The following table gives density, volume per atom and band gap for 11 crystals that contain sulfur, as calculated by VASP at the PBEsol level.

```
crystal             density (g/cm³)  volume per atom (Å³)  band gap (eV)
ZnCu2PbS4 (Pmn2_1)              5.4                 20.20            0.0
CoNi2Sn2S2 (C2/m)               7.3                 15.51            0.0
NaSnS2 (P4/mmm)                 4.1                 20.62            0.0
ZrTiS4 (I-4m2)                  3.5                 21.10            0.0
GeSn3S8 (C2)                    3.6                 26.57            1.9
Zn2SeS (Ima2)                   4.8                 20.79            1.5
K4HgCS (R3m)                    3.2                 30.18            0.2
MgSnS2 (P4/mmm)                 4.1                 20.89            0.0
TiNbS4 (P2_1/c)                 4.0                 18.51            0.0
CaSO4 (F-43m)                   1.5                 25.21            5.2
ZrCdS3 (R-3c)                   4.5                 21.96            0.9
```

A larger volume per atom mostly goes with a lower density. Zn2SeS departs from the tendency relative to TiNbS4: volume per atom 20.79 Å³ against 18.51 Å³, density 4.8 g/cm³ against 4.0 g/cm³. Its density is thus higher although its volume per atom is larger. Mean atomic mass: 60 u for Zn2SeS, 45 u for TiNbS4. This difference outweighs the larger volume per atom of Zn2SeS, which is therefore the denser crystal. The largest value of volume per atom belongs to K4HgCS (30.18 Å³), the smallest to CoNi2Sn2S2 (15.51 Å³).

Some of these crystals exist only on paper. Calculations of this kind cannot show which of them can be made.